Crystals of space group Pc that contain oxygen and their lattice parameter a, bulk modulus, transverse speed of sound and shear modulus

For 7 crystals of space group Pc that contain oxygen, the lattice parameter a, bulk modulus, transverse speed of sound and shear modulus were calculated with SevenNet-l3i5 using SevenNet and are given below.

```
crystal    a (Å)  bulk modulus (GPa)  transverse speed of sound (km/s)  shear modulus (GPa)
HfWO4      5.152                 213                             2.652                70.67
TiWO4      5.032                 150                             2.909                63.87
ZrWO4      5.175                 206                             2.919                66.89
ScTaO4     5.087                 118                             3.044                66.08
HfGeO4     4.900                 197                             3.294                88.20
ZrGeO4     4.933                 186                             3.768                81.34
Li2AlGaO4  5.025                  88                             3.852                49.64
```

A larger lattice parameter a is in general accompanied by a lower transverse speed of sound. One departure is seen for Li2AlGaO4, whose lattice parameter a of 5.025 Å is larger than the 4.900 Å of HfGeO4, while its transverse speed of sound of 3.852 km/s is higher than the 3.294 km/s of HfGeO4.